Computed density, Debye temperature and bulk modulus for crystals of space group Cmmm

This table holds density, Debye temperature and bulk modulus for 10 crystals of space group Cmmm, all calculated in UPET at the PET-OMat-S level.

| crystal | density (g/cm³) | elastic Debye temperature (K) | bulk modulus (GPa) |
|---|---|---|---|
| HfW | 16.337 | 208 | 169.11 |
| Sc3GaN4 | 4.844 | 733 | 191.04 |
| Al4NiPt2Ru | 9.973 | 355 | 181.64 |
| Ta2NiO6 | 8.148 | 463 | 182.63 |
| Zr3MoN4 | 7.618 | 566 | 253.16 |
| TaV4FeO12 | 5.456 | 650 | 216.82 |
| MgSc2V2Cd | 4.598 | 347 | 55.70 |
| Ta3ZnGa | 13.483 | 346 | 175.81 |
| Al6NiCu2Ru3 | 6.806 | 512 | 158.66 |
| CuPd3 | 10.932 | 286 | 160.82 |

At the top of the density range is HfW with 16.337 g/cm³. At the bottom is MgSc2V2Cd with 4.598 g/cm³. As a rule, the density is lower in crystals whose Debye temperature is higher. The tendency does not hold for Zr3MoN4 and MgSc2V2Cd. Despite a higher Debye temperature (566 K against 347 K), Zr3MoN4 has a higher density, 7.618 g/cm³ against 4.598 g/cm³. Similar Debye temperature does not mean similar density. MgSc2V2Cd: 347 K, 4.598 g/cm³. Ta3ZnGa: 346 K, 13.483 g/cm³.